Maximum shift of a host atom and outward shift of the neighbours of zinc vacancies in crystals that contain zinc

All values of maximum shift of a host atom and outward shift of the neighbours in this table come from PET-OMat-S calculations performed with UPET 0.3.1 on 14 zinc vacancies in crystals that contain zinc.

| crystal | crystal structure | defect | max. shift of a host atom (Å) | mean outward shift of neighbours (Å) |
|---|---|---|---|---|
| MgZnF4 | Cmmm | Zn vacancy, −2% biaxial strain in the (001) plane, cell of 23 atoms | 0.14 | 0.121 |
| Zn4Te3S | P-43m | Zn vacancy, cell of 31 atoms | 0.22 | -0.123 |
| ZnHg3Se2S2 | Pmm2 | Zn vacancy, cell of 31 atoms | 0.26 | -0.051 |
| MgZn2O3 | P3m1 | Zn vacancy (site 4 of 4), cell of 35 atoms | 0.38 | 0.286 |
| MgZn2CdO4 | P3m1 | Zn vacancy (site 4 of 4), cell of 47 atoms | 0.41 | 0.381 |
| ZnAlInO4 | Imma | Zn vacancy, cell of 27 atoms | 0.23 | 0.157 |
| Zn3Se2S | P3m1 | Zn vacancy (next to 1 S and 3 Se), cell of 23 atoms | 0.08 | -0.056 |
| Zn3SeS2 | P3m1 | Zn vacancy (site 2 of 6), cell of 35 atoms | 0.10 | 0.007 |
| MgZnO2 | Pm | Zn vacancy (site 2 of 3), cell of 23 atoms | 0.23 | 0.206 |
| MnZnSe2 | R3m | Zn vacancy, cell of 27 atoms | 0.10 | -0.035 |
| Zn2BeS3 | P3m1 | Zn vacancy (site 1 of 2), cell of 23 atoms | 0.07 | -0.073 |
| Zn5CdS6 | P3m1 | Zn vacancy (site 3 of 5), cell of 35 atoms | 0.19 | -0.022 |
| ZnGa2O4 | spinel | Zn vacancy, cell of 27 atoms | 0.12 | 0.116 |
| ZrZn2 | cubic Laves | Zn vacancy, cell of 23 atoms | 0.08 | -0.072 |

Across the table, the maximum shift of a host atom ranges from 0.07 Å for the Zn vacancy in Zn2BeS3 to 0.41 Å for the Zn vacancy in MgZn2CdO4. Crystals with a larger outward shift of the neighbours tend to have a larger maximum shift of a host atom as well. One deviation concerns the Zn vacancy in MgZnF4 and the Zn vacancy in ZnHg3Se2S2, where the outward shift of the neighbours is larger for the Zn vacancy in MgZnF4 (0.121 Å, compared with -0.051 Å for the Zn vacancy in ZnHg3Se2S2) but the maximum shift of a host atom of the Zn vacancy in MgZnF4 (0.14 Å) is smaller than that of the Zn vacancy in ZnHg3Se2S2 (0.26 Å). A mean maximum shift of a host atom of 0.29 Å is found for the 4 entries that contain magnesium, while the remaining entries give 0.15 Å.